# Table of formation energy, Young's modulus and bulk modulus for crystals that contain calcium

Here are formation energy, Young's modulus and bulk modulus for 17 crystals that contain calcium. The calculations used PET-OMAD-S and were carried out in UPET.

<table>
<tr><th>crystal</th><th>formation energy (eV/atom)</th><th>Young's modulus (GPa)</th><th>bulk modulus (GPa)</th></tr>
<tr><td>Sr3Ca (Cu3Au type)</td><td>0.01</td><td>17.77</td><td>12.94</td></tr>
<tr><td>CaAl2C2 (P-3m1)</td><td>-0.25</td><td>247.54</td><td>124.59</td></tr>
<tr><td>Ca6GaAu (C2/m)</td><td>-0.27</td><td>32.57</td><td>23.86</td></tr>
<tr><td>Sr3Ca3Zn2Au2 (Amm2)</td><td>-0.38</td><td>35.74</td><td>31.12</td></tr>
<tr><td>CaSi2 (I4_1/amd)</td><td>-0.43</td><td>98.82</td><td>63.67</td></tr>
<tr><td>CaSc2Ge2 (P4mm)</td><td>-0.44</td><td>27.85</td><td>37.86</td></tr>
<tr><td>CaZrIr4 (Pmma)</td><td>-0.55</td><td>219.96</td><td>204.39</td></tr>
<tr><td>Ca2Mg4Bi3Sb (P3m1)</td><td>-0.62</td><td>60.42</td><td>37.33</td></tr>
<tr><td>Ca4In4SbAs3 (R3m)</td><td>-0.62</td><td>73.42</td><td>43.47</td></tr>
<tr><td>BaSrCa2Sn2 (Pmn2_1)</td><td>-0.71</td><td>43.81</td><td>28.12</td></tr>
<tr><td>SrCa3S (Pm-3m)</td><td>-0.74</td><td>31.39</td><td>23.50</td></tr>
<tr><td>K2Ca2SbAs (P4mm)</td><td>-0.82</td><td>25.76</td><td>20.09</td></tr>
<tr><td>Ca2CdCuS4 (P4/mmm)</td><td>-1.14</td><td>87.00</td><td>70.18</td></tr>
<tr><td>SrCaBrN (P2/m)</td><td>-1.47</td><td>82.06</td><td>51.23</td></tr>
<tr><td>CaTe (rock salt)</td><td>-1.66</td><td>63.93</td><td>42.01</td></tr>
<tr><td>Sr3CaTe4 (Pm-3m)</td><td>-1.71</td><td>53.61</td><td>34.51</td></tr>
<tr><td>Cs2Ca2BrCl5 (Cmmm)</td><td>-2.30</td><td>35.26</td><td>25.44</td></tr>
</table>

The formation energy ranges from -2.30 eV/atom for Cs2Ca2BrCl5 to 0.01 eV/atom for Sr3Ca. The formation energy does not follow the Young's modulus in any clear way here. Compare Sr3Ca3Zn2Au2 with Cs2Ca2BrCl5. Their Young's moduli nearly match, at 35.74 GPa and 35.26 GPa. Their formation energies do not, at -0.38 eV/atom and -2.30 eV/atom.